## Calculated ionisation energy, band gap and electron affinity for films with (110) faces that contain selenium

The following table gives the ionisation energy, band gap and electron affinity for 10 films with (110) faces that contain selenium. These values come from PBE calculations carried out in CP2K. All structures used here were relaxed beforehand with PBEsol.

| crystal | crystal structure | film | ionisation energy (eV) | band gap (eV) | electron affinity (eV) |
|---|---|---|---|---|---|
| TiSnSe4(110) | Imma | 7.8 Å | 5.7 | 0.275 | 5.4 |
| SnSeS(110) | – | 8 Å, S at the surface | 5.9 | 0.687 | 5.2 |
| LiAsSe2(110) | C2/m | 16.2 Å | 5.0 | 0.275 | 4.7 |
| GeSe2(110) | I-42d | 14.3 Å | 5.9 | 1.341 | 4.6 |
| Sn4Pb2Te3Se3(110) | P2/m | 7.6 Å | 4.9 | 0.511 | 4.4 |
| InCuSe2(110) | I-42d | 8.2 Å | 5.0 | 0.696 | 4.3 |
| Sn4PbSe5(110) | I4/mmm | 9.0 Å | 4.0 | 0.219 | 3.8 |
| Pb2TeSe(110) | Pmc2_1 | 12.7 Å | 4.5 | 0.702 | 3.8 |
| Pb5Te4Se(110) | I4/mmm | 12.8 Å | 4.2 | 0.817 | 3.4 |
| Cs2Pt3Se2S2(110) | Fmm2 | 5.6 Å | 3.3 | 0.263 | 3.1 |

A larger electron affinity is, in most cases, accompanied by a higher ionisation energy. Compared with GeSe2(110), TiSnSe4(110) has a larger electron affinity (5.4 eV against 4.6 eV) but a lower ionisation energy (5.7 eV against 5.9 eV), contrary to the trend. The largest electron affinity in the set belongs to TiSnSe4(110), at 5.4 eV, while Cs2Pt3Se2S2(110) has the smallest electron affinity, at 3.1 eV. For the 4 crystals that contain tin, the mean electron affinity is 4.7 eV. The remaining crystals average 4.0 eV.